**Densities of crystals of space group P2/m**

The densities of 20 crystals of space group P2/m in this table come from PBE+D3(BJ) calculations in VASP 6.6.1. Mean atomic mass is fixed by the formula, so it is not a result of these calculations.

| crystal | mean atomic mass (u) | density (g/cm³) |
|---|---|---|
| PtSnSe2S2 | 89.3 | 6.9 |
| HfPtS4 | 83.6 | 7.0 |
| NbPtSe4 | 100.6 | 7.8 |
| VInTe4 | 112.7 | 6.9 |
| ZrHfV2Te8 | 116.0 | 7.4 |
| BiSbSe3 | 113.5 | 6.9 |
| ScAgCl4 | 49.1 | 3.3 |
| GeSeS | 61.2 | 4.9 |
| ScSbTeSe2 | 90.5 | 5.6 |
| VAlSe4 | 65.6 | 5.4 |
| PtWS4 | 84.5 | 7.7 |
| ZrPtS4 | 69.1 | 5.8 |
| Bi4Se3S3 | 116.9 | 7.2 |
| Sb2TeSeS | 96.4 | 5.9 |
| Ga4TeSe3 | 80.4 | 5.2 |
| ScNbS4 | 44.4 | 3.7 |
| Sc4CCl4O | 35.0 | 3.4 |
| VSn3Se2S6 | 63.1 | 4.8 |
| Bi8Te5Se | 170.6 | 8.5 |
| HfPtTe4 | 147.3 | 9.1 |

A higher density is mostly found in crystals whose mean atomic mass is higher. Compare VInTe4 and PtWS4: the mean atomic mass is higher for VInTe4 (112.7 u, against 84.5 u), but the density is lower (6.9 g/cm³, against 7.7 g/cm³). More room per atom explains why VInTe4 is less dense than PtWS4 even with heavier atoms: the volume per atom is 27.110 Å³ for VInTe4 and 18.282 Å³ for PtWS4. The tendency also fails for Sb2TeSeS and HfPtS4. With 96.4 u against 83.6 u, Sb2TeSeS has the higher mean atomic mass, while its density is lower: 5.9 g/cm³ against 7.0 g/cm³. Density is mean atomic mass over volume per atom. For Sb2TeSeS the mass is larger, but the volume, 27.057 Å³ against 19.742 Å³ for HfPtS4, is larger still. So Sb2TeSeS is less dense. Averaged over the 4 crystals that contain scandium, the density is 4.0 g/cm³. The remaining crystals average 6.7 g/cm³.

Some of these crystals exist only on paper. Calculations like these do not tell whether all of them can be made.